**Calculated density, minimum optical phonon frequency, shear modulus and formation energy of crystals of four elements**

The table below gathers 17 crystals of four elements and gives their density, minimum optical phonon frequency, shear modulus and formation energy, all calculated with PBEsol in VASP.

<table>
<tr><th>crystal</th><th>structure</th><th>density (g/cm³)</th><th>min. optical phonon at Γ (cm⁻¹)</th><th>shear modulus (GPa)</th><th>formation energy (eV/atom)</th></tr>
<tr><td>TiTaNbC3</td><td>I4mm</td><td>9.3</td><td>165</td><td>220</td><td>-0.78</td></tr>
<tr><td>ZrHf2C2N</td><td>I4mm</td><td>11.1</td><td>136</td><td>199</td><td>-1.36</td></tr>
<tr><td>CuAgPdGe</td><td>F-43m</td><td>10.0</td><td>121</td><td>20</td><td>-0.09</td></tr>
<tr><td>Sc2AlIn3N6</td><td>C2/m</td><td>6.6</td><td>116</td><td>115</td><td>-0.76</td></tr>
<tr><td>Sc2AlGaN4</td><td>R3m</td><td>5.0</td><td>115</td><td>141</td><td>-1.38</td></tr>
<tr><td>Li2TaAsO6</td><td>R-3</td><td>6.3</td><td>85</td><td>116</td><td>-2.19</td></tr>
<tr><td>Nb4Al2CN</td><td>P-3m1</td><td>6.7</td><td>84</td><td>99</td><td>-0.72</td></tr>
<tr><td>CdCu2SnO4</td><td>C2/m</td><td>6.3</td><td>78</td><td>32</td><td>-1.08</td></tr>
<tr><td>La2YCu3O6</td><td>C2/m</td><td>5.4</td><td>62</td><td>29</td><td>-2.38</td></tr>
<tr><td>InB2SbP2</td><td>P3m1</td><td>4.9</td><td>58</td><td>46</td><td>0.24</td></tr>
<tr><td>CdSn2Te2Se</td><td>P3m1</td><td>6.7</td><td>56</td><td>21</td><td>-0.32</td></tr>
<tr><td>Mg4CdSe3S2</td><td>I-4m2</td><td>3.4</td><td>41</td><td>16</td><td>-1.15</td></tr>
<tr><td>MgPb3Te2Se2</td><td>R3m</td><td>7.6</td><td>39</td><td>25</td><td>-0.57</td></tr>
<tr><td>Sr2ScTaO6</td><td>Amm2</td><td>6.2</td><td>36</td><td>77</td><td>-3.24</td></tr>
<tr><td>ZnCdHgSe3</td><td>Imm2</td><td>6.4</td><td>28</td><td>18</td><td>-0.46</td></tr>
<tr><td>Cd3HgSe2S2</td><td>Pmm2</td><td>5.9</td><td>25</td><td>16</td><td>-0.48</td></tr>
<tr><td>Cs2Cd2Br3F3</td><td>R-3m</td><td>5.2</td><td>-44</td><td>20</td><td>-1.82</td></tr>
</table>

There is a general trend linking the two properties. Crystals whose shear modulus is higher mostly have a minimum optical phonon frequency that is higher too. The trend does not always hold. Sr2ScTaO6 has a higher shear modulus than CuAgPdGe (77 GPa against 20 GPa), yet its minimum optical phonon frequency is lower: 36 cm⁻¹ compared with 121 cm⁻¹. The 3 crystals in the table that contain carbon have a mean shear modulus of 173 GPa, compared with 49 GPa for the rest. Wherever the phonon frequencies in the table drop below zero, the negative value marks an imaginary frequency, so the structure in this form is not a stable one.